## Mean nearest-neighbour distance, minimum direct gap, interlayer binding energy and layer spacing in a set of sheets that contain gallium

Below are the mean nearest-neighbour distance, minimum direct gap, interlayer binding energy and layer spacing of 10 sheets that contain gallium. All values were calculated with PBE+D3(BJ) in GPAW 26.7.0.

```
crystal	form	mean nearest-neighbour distance (Å)	minimum direct gap (eV)	binding energy of the two layers (J/m²)	layer spacing (Å)
GaTe	parallel, Te over a hollow	2.5644	1.308	0.30	8.305
GaInTeSe	parallel, Se over Ga	2.6429	1.132	0.30	8.307
Ga2TeSe	parallel, Te over Ga	2.5179	0.947	0.30	8.129
GaSe	parallel, Se over Ga	2.4682	1.555	0.29	7.965
Ga2SeS	turned 180°, S over a hollow	2.4196	1.690	0.29	7.806
GaInS2	turned 180°, S over a hollow	2.4469	1.509	0.28	7.889
GaS	turned 180°, S over a hollow	2.3563	2.136	0.28	7.708
GaSbSe2S	parallel, Se over S	2.6246	1.148	0.22	9.873
GaInSeS	parallel, S over Se	2.5078	1.425	0.19	8.719
GaInTe2	parallel, Te over Te	2.6903	1.185	0.18	9.393
```

The minimum direct gap of GaS, 2.136 eV, is the largest value in the table, and that of Ga2TeSe, 0.947 eV, is the smallest. As a tendency, the mean nearest-neighbour distance decreases as the minimum direct gap increases, so crystals with a larger minimum direct gap mostly show a smaller mean nearest-neighbour distance. GaInTe2 and Ga2TeSe break the pattern. The minimum direct gap is 1.185 eV for GaInTe2 and 0.947 eV for Ga2TeSe, yet the mean nearest-neighbour distance of GaInTe2, 2.6903 Å, is larger than the 2.5179 Å of Ga2TeSe. Grouping the crystals shows that the 4 which contain tellurium reach a mean minimum direct gap of 1.143 eV, against 1.577 eV for the others.